So far I have finished 10 crystals of space group R3m. The table shows their elastic constant C12, elastic constant C13 and Young's modulus, all calculated with PET-MAD-S 1.6+D3(BJ) in UPET.

| crystal | C12 (GPa) | C13 (GPa) | Young's modulus (GPa) |
|---|---|---|---|
| Al2TeSe | 19.0 | 8.8 | 41.4 |
| In2TeSe | 20.0 | 12.6 | 36.6 |
| Ga2TeSe | 20.9 | 9.9 | 45.5 |
| Mo2TeSe2S | 25.9 | 8.8 | 67.3 |
| Hg4Te3Se | 34.7 | 29.6 | 28.0 |
| Ga3In2As4P | 39.5 | 33.0 | 87.6 |
| AgBiPCl | 42.8 | 45.1 | 22.4 |
| GaAgTeS | 44.5 | 29.1 | 36.1 |
| Al2CS | 57.1 | 33.7 | 167.0 |
| YSc2Al2N5 | 130.8 | 76.9 | 366.6 |

Broadly, a crystal with a higher elastic constant C13 also has a higher elastic constant C12 in these results. The trend fails for In2TeSe and Mo2TeSe2S. In2TeSe leads in elastic constant C13, 12.6 GPa to 8.8 GPa, and yet its elastic constant C12 of 20.0 GPa is lower than the 25.9 GPa of Mo2TeSe2S. Ga3In2As4P and GaAgTeS break the tendency as well. In my results Ga3In2As4P has the higher elastic constant C13, 33.0 GPa against 29.1 GPa for GaAgTeS, while its elastic constant C12 of 39.5 GPa is lower than the 44.5 GPa I obtained for GaAgTeS. I find the highest elastic constant C12 for YSc2Al2N5, at 130.8 GPa, and the lowest elastic constant C12 for Al2TeSe, at 19.0 GPa. The elastic constant C12 shows no steady direction along Al2TeSe 19.0 GPa, Ga2TeSe 20.9 GPa, In2TeSe 20.0 GPa, where one element is replaced by the next one down its group. Among the crystals that contain tellurium, 6 in all, the elastic constant C12 averages 27.5 GPa, against 67.5 GPa for the others.